## A table of volume per atom, density and formation energy for crystals of space group P3m1 that contain nitrogen

Collected here are the volume per atom, density and formation energy of 10 crystals of space group P3m1 that contain nitrogen, as obtained from PBEsol calculations in the unnamed code.

| crystal | volume per atom (Å³) | density (g/cm³) | formation energy (eV/atom) |
|---|---|---|---|
| ScB2N3 | 8.238 | 3.65 | −0.79 |
| Zr3WMo2N6 | 10.879 | 9.33 | −0.97 |
| TiW3N4 | 11.604 | 11.72 | −0.52 |
| GaBAsN | 12.672 | 5.55 | −0.28 |
| Al6AsPN4 | 13.492 | 3.32 | −0.83 |
| Ga2PN | 15.523 | 4.93 | −0.23 |
| GaInSbN | 21.387 | 6.22 | 0.12 |
| Al2Ga4In6As9N3 | 22.174 | 5.42 | −0.06 |
| In4B2Sb5N | 23.225 | 6.58 | 0.22 |
| Ga2In4Sb5N | 29.198 | 5.79 | 0.09 |

On the whole, a larger volume per atom goes with a higher formation energy in this table. Compared with TiW3N4, Al6AsPN4 has the larger volume per atom (13.492 Å³ against 11.604 Å³). Even so, its formation energy is lower: −0.83 eV/atom against −0.52 eV/atom. Averaged over the 4 crystals that contain indium, the formation energy is 0.09 eV/atom. For the remaining crystals the mean is −0.60 eV/atom.